The transverse speed of sound, Poisson's ratio and Young's modulus of crystals of space group R3

Calculations with PET-MAD-S 1.6+D3(BJ) in UPET 0.3.1 provided the transverse speed of sound, Poisson's ratio and Young's modulus of 8 crystals of space group R3, which are listed in the table below.

| crystal | transverse speed of sound (km/s) | Poisson's ratio | Young's modulus (GPa) |
|---|---|---|---|
| Al3Ga3WO12 | 4.1 | 0.30 | 270.03 |
| SiBPN4 | 6.0 | 0.31 | 241.14 |
| Sc3Ga3WO12 | 3.6 | 0.30 | 194.96 |
| Ga3In3WO12 | 2.7 | 0.36 | 139.00 |
| La2CdNiO6 | 2.4 | 0.37 | 111.03 |
| AlGaIn2S6 | 2.7 | 0.34 | 88.43 |
| ScAlGa2Se6 | 2.1 | 0.36 | 62.00 |
| Hg3SeS2 | 1.3 | 0.39 | 33.57 |

For most pairs of crystals, the one with the higher transverse speed of sound also has the higher Young's modulus. The trend does not hold for SiBPN4 and Al3Ga3WO12. Although the transverse speed of sound of SiBPN4 is higher, at 6.0 km/s compared with 4.1 km/s, its Young's modulus is lower: 241.14 GPa against 270.03 GPa. The transverse speed of sound ranges from 1.3 km/s for Hg3SeS2 to 6.0 km/s for SiBPN4.

These calculations leave open whether every crystal listed can be made, and several exist only on paper.